Exercise: band gaps for crystals with the wurtzite structure

We look at 8 crystals with the wurtzite structure. The table gives their band gaps. The values were calculated in VASP with HSE06. The atomic positions and cells had already been relaxed with PBE. The mean atomic mass is not a calculated result. It follows from the formula.

```
crystal  band gap (eV)  mean atomic mass (u)
ZnO              2.393                 40.69
MgO              5.006                 20.15
AlSb             1.601                 74.37
BN               6.577                 12.41
AgCl             2.784                 71.66
AlN              5.377                 20.49
CdS              2.141                 72.23
GaN              2.979                 41.87
```

Crystals with a higher mean atomic mass mostly have a smaller band gap. Not every pair follows the trend. Take AgCl and ZnO, with a mean atomic mass of 71.66 u and 40.69 u. The band gap values are 2.784 eV and 2.393 eV. So the band gap of AgCl is larger, against the trend. BN has the largest band gap in the table, 6.577 eV. The smallest band gap belongs to AlSb, with 1.601 eV. Split the table in two. The 3 crystals that contain nitrogen have a mean band gap of 4.978 eV. The rest have 2.785 eV.